Phosphorus-doped crystals that contain sulfur: density of states near the Fermi level and substitution energy

For 8 phosphorus-doped crystals that contain sulfur we calculated density of states near the Fermi level and substitution energy with PBEsol, using GPAW 26.7.0, and collected the results in the table.

```
crystal   crystal structure                            defect  DOS within 0.4 eV of the Fermi level (states/eV per atom)  substitution energy (eV)
CoS2                   Pa-3         P-doped, cell of 24 atoms                                                      0.573                    −0.466
MoCS                 Cmc2_1         P-doped, cell of 36 atoms                                                      0.257                    −0.350
CuS2                   Pa-3         P-doped, cell of 24 atoms                                                      0.480                     0.288
TaS2                      –  P-doped, sheet, cell of 36 atoms                                                      0.436                     1.554
Rh3Pb2S2               R-3m         P-doped, cell of 28 atoms                                                      0.469                     0.434
Ta4SeS                 P4mm         P-doped, cell of 24 atoms                                                      0.482                     0.163
Zr4Al2CS              P-3m1         P-doped, cell of 32 atoms                                                      0.457                    −0.429
NiS2                   Pa-3         P-doped, cell of 24 atoms                                                      0.690                    −0.227
```

The densities of states near the Fermi level do not follow the substitution energies in any recognisable pattern.